Using the unnamed code with r2SCAN, we computed the surface energy, band gap and ionisation energy of 10 films with (11-20) faces. The table gives the values.

| crystal | crystal structure | film | surface energy (J/m²) | band gap (eV) | ionisation energy (eV) |
|---|---|---|---|---|---|
| ZnSiO3(11-20) | R-3 | 4.8 Å | 1.300 | 3.423 | 7.2 |
| LuGaO3(11-20) | R3c | 10.8 Å | 1.361 | 3.368 | 6.9 |
| GaAlN2(11-20) | P3m1 | 9.5 Å | 2.213 | 2.794 | 6.0 |
| NaBiS2(11-20) | R-3m | 8.1 Å | 0.411 | 2.177 | 4.9 |
| La2MgMnO6(11-20) | R-3 | 11.0 Å | 1.326 | 1.909 | 6.0 |
| ZnCdSe2(11-20) | R3m | 10.3 Å | 0.345 | 1.905 | 5.9 |
| BeCdHgSe3(11-20) | P3m1 | 8.1 Å | 0.156 | 1.691 | 5.9 |
| CdSnO3(11-20) | R3c | 11.1 Å | 1.336 | 1.250 | 6.8 |
| MgGeN2(11-20) | P3m1 | 12.8 Å | 1.174 | 1.056 | 4.8 |
| BaHfAs2(11-20) | R-3m | 8.0 Å | 0.752 | 0.531 | 3.5 |

At the top of the range for band gap was ZnSiO3(11-20) with 3.423 eV. At the bottom was BaHfAs2(11-20) with 0.531 eV. Crystals with a larger band gap mostly had a higher ionisation energy as well, though not in every case. Comparing NaBiS2(11-20) with CdSnO3(11-20) gave an exception. NaBiS2(11-20) had a larger band gap, 2.177 eV against 1.250 eV, and still an ionisation energy that was lower, 4.9 eV against 6.8 eV.